Computed values of density of states near the Fermi level and Fermi velocity for crystals of space group P4/mmm

For 9 crystals of space group P4/mmm, the density of states near the Fermi level and Fermi velocity were computed at the PBEsol level with CP2K. The results are collected in the table. The column of mean atomic masses is taken from the formulas and does not stem from the calculations.

```json
[
  {"crystal": "Ti2AlCu", "DOS within 0.2 eV of the Fermi level (states/eV per atom)": 1.13, "mean atomic mass (u)": 46.57, "mean Fermi velocity (×10⁵ m/s)": 3.067},
  {"crystal": "ZrNbCN", "DOS within 0.2 eV of the Fermi level (states/eV per atom)": 0.36, "mean atomic mass (u)": 52.54, "mean Fermi velocity (×10⁵ m/s)": 7.958},
  {"crystal": "Ti2AlRu", "DOS within 0.2 eV of the Fermi level (states/eV per atom)": 0.90, "mean atomic mass (u)": 55.95, "mean Fermi velocity (×10⁵ m/s)": 2.688},
  {"crystal": "Ti2AlRh", "DOS within 0.2 eV of the Fermi level (states/eV per atom)": 1.03, "mean atomic mass (u)": 56.41, "mean Fermi velocity (×10⁵ m/s)": 3.343},
  {"crystal": "TaAlCo2", "DOS within 0.2 eV of the Fermi level (states/eV per atom)": 0.72, "mean atomic mass (u)": 81.45, "mean Fermi velocity (×10⁵ m/s)": 3.727},
  {"crystal": "CeHfN2", "DOS within 0.2 eV of the Fermi level (states/eV per atom)": 0.64, "mean atomic mass (u)": 86.66, "mean Fermi velocity (×10⁵ m/s)": 3.862},
  {"crystal": "NbMo3", "DOS within 0.2 eV of the Fermi level (states/eV per atom)": 0.49, "mean atomic mass (u)": 95.19, "mean Fermi velocity (×10⁵ m/s)": 7.507},
  {"crystal": "NbRh", "DOS within 0.2 eV of the Fermi level (states/eV per atom)": 0.81, "mean atomic mass (u)": 97.91, "mean Fermi velocity (×10⁵ m/s)": 6.217},
  {"crystal": "HgCdTe2", "DOS within 0.2 eV of the Fermi level (states/eV per atom)": 0.49, "mean atomic mass (u)": 142.05, "mean Fermi velocity (×10⁵ m/s)": 6.925}
]
```

Among the crystals listed, ZrNbCN has the highest Fermi velocity, at 7.958 ×10⁵ m/s, and Ti2AlRu the lowest, at 2.688 ×10⁵ m/s. The density of states near the Fermi level is mostly lower where the Fermi velocity is higher. Against this trend, the density of states near the Fermi level of Ti2AlCu (1.13 states/eV per atom) is higher than that of Ti2AlRu (0.90 states/eV per atom), even though the Fermi velocity of Ti2AlCu (3.067 ×10⁵ m/s) is higher than that of Ti2AlRu (2.688 ×10⁵ m/s). The mean Fermi velocity amounts to 7.227 ×10⁵ m/s among the 3 crystals that contain niobium and to 3.935 ×10⁵ m/s among the rest.